The table below lists the formation energy and volume per atom of 14 crystals of two elements, calculated with PBEsol in VASP. The formula alone determines the mean atomic mass, so that column is not a result of the calculations.

```
crystal,structure,mean atomic mass (u),formation energy (eV/atom),volume per atom (Å³)
BiF3,Pnma,66.5,-2.4573,13.30
VB,Cmcm,30.9,-0.9056,8.87
TiAl,Pnma,37.4,-0.3881,15.83
CrB4,Immm,19.0,-0.3461,7.28
Fe3Se4,C2/m,69.1,-0.3091,15.26
LiZn3,P6_3/mmc,50.8,-0.1526,13.61
MgZn,Amm2,44.8,-0.0406,18.05
CuTe,rock salt,95.6,0.0077,19.63
GeSn3,I-42d,107.2,0.0346,24.71
Ti3Ag5,P4/mmm,85.4,0.0445,16.52
Cr2Mo5,Fmmm,83.4,0.0782,14.26
Ta3Zn,Pmm2,152.1,0.1880,17.01
CoRu,R-3m,80.0,0.1951,11.90
SiPb3,P3m1,162.4,0.4400,34.99
```

Where the mean atomic mass is higher, the volume per atom is usually larger too. An exception is Cr2Mo5: its mean atomic mass is higher than that of MgZn (83.4 u against 44.8 u), yet its volume per atom is smaller (14.26 Å³ against 18.05 Å³). CoRu and TiAl also break the trend. Of the two, CoRu has the higher mean atomic mass, 80.0 u compared with 37.4 u, yet its volume per atom, 11.90 Å³, is smaller than that of TiAl, 15.83 Å³.